## Change in volume per atom and distance to the site's neighbours of point defects in crystals that contain tungsten

Below are the change in volume per atom and distance to the site's neighbours for 12 point defects in crystals that contain tungsten, calculated with SevenNet-l3i5 as implemented in SevenNet 0.13.0.

| crystal | crystal structure | defect | change in volume (%) | mean distance to neighbours (Å) |
|---|---|---|---|---|
| Nb3W | Pmmm | 4.17% Ta, −0.8% biaxial strain in the (100) plane | -0.1 | 2.8427 |
| WMo3 | P4/mmm | 25% Nb, +1.5% biaxial strain in the (001) plane | 0.5 | 2.7775 |
| Ru6WMo | P-6m2 | 16.7% Ag | 2.6 | 2.7641 |
| BaWO4 | I4_1/a | Pb-doped, cell of 24 atoms | -2.7 | 2.7320 |
| W3MoSi8 | P2/m | 6.25% In | 2.8 | 2.7164 |
| Al4CuW | Cmme | Li-doped, cell of 36 atoms | 0.3 | 2.6703 |
| WMoSi4 | C2/m | 25% Fe | -1.6 | 2.5792 |
| TaWN2 | Pmm2 | Ru-doped, cell of 24 atoms | -0.9 | 2.3597 |
| WN | WC type | Nb-doped, cell of 36 atoms | 0.4 | 2.2388 |
| Li2ZrWO6 | R3 | 8.33% N | 1.1 | 2.1886 |
| WMoO6 | P4/nmm | F-doped, cell of 32 atoms | 0.3 | 2.0724 |
| TiWBi2O8 | C2 | 12.5% N | -1.1 | 1.9505 |

Looking at the change in volume per atom, the extremes are W3MoSi8 with 6.25% In at 2.8 % and Pb-doped BaWO4 at -2.7 %. The distance to the site's neighbours does not follow the change in volume per atom in any clear way in this set.